The Drude plasma energies of some crystals that contain niobium

Below are 6 crystals that contain niobium. Their Drude plasma energies come from calculations with LDA in SIESTA 5.4.2. Before these calculations, the structures had been relaxed with a different method, PBEsol. The mean atomic mass follows from the formula alone. It is not a result of the calculations.

| crystal | structure | Drude plasma energy (eV) | mean atomic mass (u) |
|---|---|---|---|
| TaNbMo2 | Cmmm | 7.815 | 116 |
| NbSiC2 | P-4m2 | 4.615 | 36 |
| NbMoN2 | Pmm2 | 4.964 | 54 |
| ZrNbC2 | P4/mmm | 5.906 | 52 |
| NbSiC2 | R3m | 3.858 | 36 |
| NbWMo2 | Cmmm | 7.342 | 117 |

In most cases, a higher Drude plasma energy goes with a higher mean atomic mass. There may be exceptions. The trend does not hold for TaNbMo2 and NbWMo2. TaNbMo2 has a Drude plasma energy of 7.815 eV and NbWMo2 one of 7.342 eV. Still, the mean atomic mass of TaNbMo2 is lower: 116 u against 117 u. The highest Drude plasma energy belongs to TaNbMo2, with 7.815 eV. The lowest Drude plasma energy belongs to NbSiC2 (R3m), with 3.858 eV.